Results for crystals of two elements, mean nearest-neighbour distance and formation energy

Calculated here with SevenNet-l3i5 in SevenNet 0.13.0: mean nearest-neighbour distance and formation energy of 9 crystals of two elements, one row per crystal.

| crystal | mean nearest-neighbour distance (Å) | formation energy (eV/atom) |
|---|---|---|
| La3Al (Cu3Au type) | 3.52 | -0.21 |
| ZrH (P4_2/mmc) | 2.05 | -0.42 |
| MnAu3 (Cu3Au type) | 2.88 | -0.01 |
| In2O3 (C2/m) | 2.11 | -1.51 |
| Al2Cu (P4/mmm) | 2.51 | -0.05 |
| Mn3As2 (C2/m) | 2.45 | -0.22 |
| RuGe (P2_13) | 2.47 | -0.29 |
| LiAu3 (I4/mmm) | 2.87 | -0.36 |
| CoPt (P2/m) | 2.59 | -0.08 |

The highest formation energy in the table belongs to MnAu3 (-0.01 eV/atom), the lowest formation energy to In2O3 (-1.51 eV/atom). As a rule, though with exceptions, the mean nearest-neighbour distance is larger in crystals whose formation energy is higher. Not every pair follows the tendency. The formation energy of Al2Cu is higher than that of La3Al (-0.05 eV/atom versus -0.21 eV/atom), while its mean nearest-neighbour distance of 2.51 Å is smaller than the 3.52 Å of La3Al.